The following table holds birefringence, refractive index, static permittivity and volume per atom of 6 crystals of space group P6_3mc, as computed with PBEsol in the unnamed plane-wave code.

| crystal | birefringence, extraordinary less ordinary index | long-wavelength refractive index | static relative permittivity | volume per atom (Å³) |
|---|---|---|---|---|
| ScAl2N3 | -0.003 | 2.36 | 11 | 11.6 |
| CuCSN | 0.587 | 2.24 | 6 | 16.6 |
| Al2BN3 | -0.014 | 2.20 | 11 | 9.0 |
| SiC | 0.058 | 2.68 | 11 | 10.3 |
| MgS | 0.007 | 2.04 | 7 | 22.6 |
| ZnS | 0.013 | 2.46 | 9 | 19.2 |

MgS has the largest volume per atom in the table, at 22.6 Å³, and Al2BN3 the smallest, at 9.0 Å³. The static permittivity and the volume per atom tend to move in opposite directions: a higher static permittivity usually comes with a smaller volume per atom. Compare MgS with CuCSN: the static permittivity of MgS is higher (7 against 6), and still its volume per atom is larger, at 22.6 Å³ against 16.6 Å³.